**Crystals that contain antimony: formation energies**

Using PBEsol in VASP, we calculated the formation energies of 18 crystals that contain antimony, and the results are listed below. Unlike the other columns, the mean atomic mass comes straight from the formula rather than from the calculations.

```
crystal,structure,formation energy (eV/atom),mean atomic mass (u)
CaReBiSb,I4/mmm,0.0155,139
In2AuSb3,P-3m1,-0.0355,132
InSb2,P6/mmm,0.0677,119
CeRu4Sb12,Im-3,-0.3487,118
Au2SiSbP,Amm2,0.2030,115
Sr3Sb4,Fdd2,-0.8404,107
GaIn4Sb3As2,R3m,-0.1055,104
Zr2CuSb3,P-4m2,-0.5169,102
GaIn6Sb2As5,R3m,-0.1359,98
PbSbS2Br,C2/m,-0.5445,95
AgSbS2,R-3m,-0.1896,73
Sb2SeO2,I4/mmm,-0.9727,71
Ga4SbP3,R3m,-0.2718,62
Al3SbAs2,Imm2,-0.3076,59
Nb5SbO6,I4/mmm,-1.8601,57
GaB3SbAs3,Ima2,0.2028,56
Ta3SbO8F4,Fmmm,-2.5762,54
BSbN2,P3m1,0.2270,40
```

Of all entries, BSbN2 has the highest formation energy at 0.2270 eV/atom, and Ta3SbO8F4 has the lowest formation energy at -2.5762 eV/atom. No clear pattern connects mean atomic mass with formation energy across the table.

The 3 crystals that contain oxygen have a mean formation energy of -1.8030 eV/atom. The rest average -0.1720 eV/atom. A similar mean atomic mass does not guarantee a similar formation energy. For Nb5SbO6 the values are 57 u and -1.8601 eV/atom, for GaB3SbAs3 they are 56 u and 0.2028 eV/atom.